Here we look at 17 crystals of space group P2. For each one, the volume per atom, density and formation energy were computed with PBEsol, using VASP, and the results are collected in the table.

```
crystal,volume per atom (Å³),density (g/cm³),formation energy (eV/atom)
Si3GeO8,8.087,4.875,-2.505
MgCuMo2O8,10.682,5.282,-1.954
Sc5AlIn2N8,11.209,5.495,-1.373
CdCuW2O8,11.709,7.938,-1.740
AlInAg2W4O16,11.954,7.807,-1.965
CaZnW2O8,11.986,6.940,-2.327
Na6WSnO8,12.297,4.798,-1.910
ZrHfCo3NiSi4,13.120,7.816,-0.857
ZrHfNbMoO8,13.446,6.037,-2.842
ZrTiMoSi6,14.396,5.172,-0.616
ZrWSi4,14.642,7.323,-0.514
AuSbTe2O8,14.921,6.510,-0.828
HfTa2Si2Ge4,15.713,10.416,-0.454
AlGa2InP2N2,16.275,4.734,-0.303
HfSiGeSnS8,19.509,4.642,-0.571
AlGaHgS4,22.166,4.554,-0.709
ZnPb5SeS5,25.617,7.242,-0.476
```

Start by finding the ends of the range. ZnPb5SeS5 has the largest volume per atom in the table, 25.617 Å³, and Si3GeO8 has the smallest volume per atom, 8.087 Å³. In this table, formation energy and volume per atom tend to move in the same direction, with a higher formation energy in most cases pairing with a larger volume per atom. The trend breaks for Sc5AlIn2N8 and ZrHfNbMoO8: Sc5AlIn2N8 has a higher formation energy (-1.373 eV/atom, against -2.842 eV/atom for ZrHfNbMoO8), but the volume per atom of Sc5AlIn2N8 is smaller, at 11.209 Å³ against 13.446 Å³. A second case worth looking at involves ZrWSi4 and AlGaHgS4. Here ZrWSi4 has the higher formation energy, with -0.514 eV/atom against -0.709 eV/atom for AlGaHgS4. Its volume per atom, however, is smaller, at 14.642 Å³ compared with 22.166 Å³ for AlGaHgS4. The 3 crystals that contain sulfur have a mean volume per atom of 22.431 Å³. For the others the mean is 12.888 Å³. These calculations do not settle whether all of the crystals can be made. Some of them have so far only been studied on paper.